## Computed distance to the site's neighbours and change in volume per atom of point defects in crystals that contain germanium

We calculated distance to the site's neighbours and change in volume per atom for 18 point defects in crystals that contain germanium with PET-OMAD-S in UPET, and the results are collected in the table below.

```
crystal      crystal structure                      defect  mean distance to neighbours (Å)  change in volume (%)
SiGe3                       Cm                    11.1% Ga                           2.4367                 -0.01
Si9Ge                       Cm  Ga-doped, cell of 30 atoms                           2.3748                  0.53
GeSn                      Imm2                      10% In                           2.7020                 -0.45
Si3Ge2Sn                  P3m1  Al-doped, cell of 24 atoms                           2.4968                  0.91
Ge3Sn3N8                    Pm  Ga-doped, cell of 28 atoms                           1.8999                 -1.68
Zn2SiGeN4                   Pc                      25% Al                           1.9229                 -0.25
NaGe3P3                 Pmc2_1  Li-doped, cell of 28 atoms                           2.9169                 -2.88
Ge3N4                    Fd-3m                    6.25% Cl                           2.4682                  5.57
Ti2Si3Ge                  P2/c                      25% Nb                           2.8550                  1.07
Si3GeSnC3                 P3m1  In-doped, cell of 32 atoms                           2.2054                  2.54
Si8GeC3                   P3m1   P-doped, cell of 36 atoms                           2.3289                  3.80
SiGe4Sn                   P3m1  In-doped, cell of 24 atoms                           2.5652                 -0.35
Ge7SnC4                     Cm                      25% Ga                           2.3667                 10.27
Si4GeSn3                    P2                    12.5% Bi                           2.7503                  5.70
SiGeSnN4                    Cm  Bi-doped, cell of 28 atoms                           2.1824                  1.74
Ti3NbSi2Ge2               Pmmm                    12.5% Sb                           2.9440                  2.49
Na2Ge3P3                  C2/m  Te-doped, cell of 48 atoms                           2.6783                  1.62
HfGe2                     Cmcm                       5% Bi                           2.8744                  2.49
```

Ti3NbSi2Ge2 with 12.5% Sb comes out on top for distance to the site's neighbours with 2.9440 Å, while Ga-doped Ge3Sn3N8 sits at the bottom with 1.8999 Å. There is no obvious pattern connecting distance to the site's neighbours with change in volume per atom in the table.